Here I report calculated minimum direct gap, mean nearest-neighbour distance and onset of strong absorption for 8 crystals that contain tellurium. All values come from PBEsol calculations carried out in GPAW.

| crystal | structure | minimum direct gap (eV) | mean nearest-neighbour distance (Å) | onset of absorption above 10 per μm (eV) |
|---|---|---|---|---|
| CuTeCN | P6_3mc | 1.4 | 1.5682 | 2.71 |
| Al2TeS2 | I4_1md | 2.6 | 2.3394 | 2.84 |
| AlGaTeS2 | Imm2 | 2.0 | 2.3493 | 2.60 |
| Ga2TeS2 | I4_1md | 2.1 | 2.3610 | 2.45 |
| CdCu2SiTe4 | I-42m | 0.4 | 2.5768 | 1.36 |
| CdCu2SiTe4 | Ama2 | 0.2 | 2.5809 | 1.10 |
| In2Te3 | I4_1md | 1.2 | 2.7548 | 2.11 |
| Pb3Te2Se | I4/mmm | 0.3 | 3.1027 | 1.11 |

- In general, the onset of strong absorption is higher where the minimum direct gap is larger, although the trend is not strict.
- Compare Ga2TeS2 and CuTeCN. The minimum direct gap of Ga2TeS2 is larger (2.1 eV against 1.4 eV), but its onset of strong absorption is lower (2.45 eV against 2.71 eV), contrary to the tendency.
- The 3 crystals that contain sulfur have a mean onset of strong absorption of 2.63 eV, against 1.68 eV for the rest.